## Computed gap between filled and empty levels and substitution energy of point defects in crystals that contain chlorine

The table lists 11 point defects in crystals that contain chlorine with their gap between filled and empty levels and substitution energy. All values were calculated with r2SCAN in GPAW 26.7.0.

```
crystal    crystal structure                      defect  gap between filled and empty levels (eV)  substitution energy (eV)
CuCl             zinc blende   S-doped, cell of 32 atoms                                     0.000                       0.2
NaCl               rock salt  Se-doped, cell of 32 atoms                                     0.000                       3.8
Cs2TeCl6               Fm-3m  Bi-doped, cell of 36 atoms                                     0.000                      −0.6
KFeCl4                P2_1/c  Se-doped, cell of 24 atoms                                     0.861                       2.6
Cu3TeS3Cl                R3m  Br-doped, cell of 32 atoms                                     1.029                       0.4
YClO                  P4/nmm   N-doped, cell of 24 atoms                                     1.091                       6.0
Rb2PtCl4              P4/mmm  Pd-doped, cell of 28 atoms                                     1.771                      −0.2
Rb2PtCl6               Fm-3m  Cs-doped, cell of 36 atoms                                     2.156                      −0.1
Na6BrClO2              Fm-3m   I-doped, cell of 40 atoms                                     2.693                       0.7
CdHClO                P6_3mc  Br-doped, cell of 32 atoms                                     2.817                       0.4
Na5BrCl4                R-3m  Li-doped, cell of 30 atoms                                     5.119                       0.2
```

N-doped YClO has the highest substitution energy, with 6.0 eV. Bi-doped Cs2TeCl6 has the lowest, with −0.6 eV. No clear link between the substitution energy and the gap between filled and empty levels appears in these data. Defect energies are given for neutral defects. The reference for exchanged atoms is the pure elements.